## Calculated mean nearest-neighbour distance and surface energy for films with (0001) faces

For 16 films with (0001) faces, the table gives the mean nearest-neighbour distance and surface energy as calculated with EAM in LAMMPS.

| crystal | crystal structure | film | mean nearest-neighbour distance (Å) | surface energy (J/m²) |
|---|---|---|---|---|
| Re(0001) | hcp | 11.1 Å | 2.714 | 2.2 |
| CuAu2(0001) | P-3m1 | 13.2 Å | 2.682 | 1.0 |
| TiTa2(0001) | P-3m1 | 8.5 Å | 2.729 | 2.3 |
| WMo2(0001) | CdI2 type | 13.6 Å | 2.689 | 2.9 |
| W3Mo(0001) | R-3m | 4.6 Å | 2.624 | 3.2 |
| Fe3Co2(0001) | R-3m | 8.2 Å | 2.391 | 2.2 |
| W4Mo(0001) | R-3m | 13.7 Å | 2.693 | 3.3 |
| Zr(0001) | P6/mmm | 8.3 Å | 3.002 | 1.7 |
| Ag(0001) | P6_3/mmc | 4.8 Å | 2.843 | 0.6 |
| TaMo4(0001) | R-3m | 18.2 Å | 2.708 | 2.6 |
| Fe3Ni2(0001) | R-3m | 4.1 Å | 2.362 | 2.0 |
| TiNi3(0001) | P6_3/mmc | 6.2 Å | 2.553 | 1.7 |
| WMo3(0001) | R-3m | 5.5 Å | 2.641 | 2.9 |
| TaCo3(0001) | R-3m | 16.4 Å | 2.543 | 2.0 |
| Co3W(0001) | P6_3/mmc | 4.1 Å | 2.460 | 1.8 |
| Mg(0001) | hcp | 12.8 Å | 3.149 | 0.4 |

Here the mean nearest-neighbour distance gives no clear guide to the surface energy. A similar mean nearest-neighbour distance does not guarantee a similar surface energy: CuAu2(0001) and WMo2(0001) give 2.682 Å and 2.689 Å, but 1.0 J/m² and 2.9 J/m².